### Films that contain indium, calculated band gap, electron affinity and ionisation energy

The table below lists the band gap, electron affinity and ionisation energy of 7 films that contain indium, calculated with PBEsol+D3 in SIESTA 5.4.2. All structures were first relaxed with PBEsol and then used as they were.

```
crystal         crystal structure    film  band gap (eV)  electron affinity (eV)  ionisation energy (eV)
GaInO3(100)                  C2/m  12.7 Å            1.7                   4.962                   6.689
AlInO3(11-20)                 R3c   7.7 Å            1.8                   4.826                   6.619
LiInF4(010)                  Pbcn   5.9 Å            4.6                   4.593                   9.146
GaIn3N4(11-20)                R3m   8.6 Å            0.5                   4.566                   5.064
InAgS2(110)                 I-42d   8.2 Å            1.4                   4.488                   5.861
AlIn3P4(11-20)               P3m1   6.1 Å            1.2                   4.239                   5.432
AlGaInSb3(100)               Imm2   4.4 Å            1.0                   3.745                   4.764
```

The ionisation energy ranges from 4.764 eV for AlGaInSb3(100) to 9.146 eV for LiInF4(010). In most cases, the crystal with the higher ionisation energy also has the larger band gap. Against the tendency, the band gap of GaInO3(100) is smaller than that of AlInO3(11-20) (1.7 eV against 1.8 eV), even though GaInO3(100) has the higher ionisation energy (6.689 eV against 6.619 eV). Splitting the table helps here: 3 crystals contain gallium, with a mean ionisation energy of 5.506 eV, while the other crystals average 6.764 eV.